Crystals of space group Immm: computed net spin moments per atom

Using the unnamed code at the HSE06 level, we obtain the net spin moments per atom of 8 crystals of space group Immm, listed in the table. We first relax all structures with PBEsol and then run the calculations on them. The formula fixes the mean atomic mass, so this column is not a calculated result.

```
crystal      mean atomic mass (u)  net moment per atom (μB)
Hf2TiSe6                    97.63                     0.112
Li2FeO2                     20.34                     0.400
TiNb2VO8                    34.38                     0.240
Sr3Fe2O5                    45.45                     0.800
Al2InFe3Co6                 57.49                     1.393
Zr4CrN5                     48.69                     0.307
Li2MnO2                     20.16                     0.600
K5NaMnCl8                   37.13                     0.333
```

The largest value of the net spin moment per atom belongs to Al2InFe3Co6 (1.393 μB) and the smallest to Hf2TiSe6 (0.112 μB). In this table the net spin moment per atom and the mean atomic mass show no clear relation. The mean net spin moment per atom is 0.864 μB among the 3 crystals that contain iron and 0.318 μB among the others.